The table below lists the net spin moment per atom and density of states near the Fermi level of 14 films that contain iron, all calculated with r2SCAN+rVV10 in VASP. For the crystal structures, a relaxation with another method, PBEsol, was done first.

| crystal | crystal structure | film | net moment per atom (μB) | DOS within 0.2 eV of the Fermi level (states/eV per atom) |
|---|---|---|---|---|
| MnFe2Co2(001) | Immm | 18.4 Å | 2.411 | 0.735 |
| MnFeNi(110) | I4mm | 6.9 Å | 2.383 | 0.744 |
| MnAlFe2(110) | Heusler | 4.0 Å | 1.947 | 0.777 |
| FeNi(11-20) | WC type | 4.9 Å | 1.901 | 0.627 |
| AlFe3(111) | Cu3Au type | 6.2 Å | 1.893 | 0.650 |
| Fe3Ge(111) | Cu3Au type | 8.3 Å | 1.881 | 0.688 |
| Fe2PdPt(100) | I4/mmm | 5.7 Å | 1.784 | 0.780 |
| FePd(10-10) | NiAs type | 7.0 Å | 1.687 | 0.740 |
| Fe2B(101) | I4/mcm | 6.4 Å | 1.618 | 0.408 |
| LiFe6Ge4(0001) | R-3m | 19.1 Å | 1.227 | 0.458 |
| FeSb2(010) | Pnnm | 12.9 Å | 0.517 | 0.600 |
| Fe3RuSi4(001) | – | 9 Å, Ru at the surface | 0.460 | 0.624 |
| FePdSi4(11-20) | R-3m | 3.8 Å | 0.230 | 0.428 |
| FeB4(010) | Pnnm | 13.2 Å | 0.053 | 0.196 |

The net spin moment per atom and the density of states near the Fermi level mostly move together in this table, with a larger net spin moment per atom usually meaning a higher density of states near the Fermi level. The tendency does not hold for MnFe2Co2(001) and Fe2PdPt(100). Although MnFe2Co2(001) has a larger net spin moment per atom (2.411 μB against 1.784 μB), its density of states near the Fermi level (0.735 states/eV per atom) is lower than that of Fe2PdPt(100) (0.780 states/eV per atom).

MnFe2Co2(001) has the largest net spin moment per atom in the table, at 2.411 μB. The smallest net spin moment per atom belongs to FeB4(010), at 0.053 μB. The 3 crystals that contain manganese have a mean net spin moment per atom of 2.247 μB, the others one of 1.205 μB.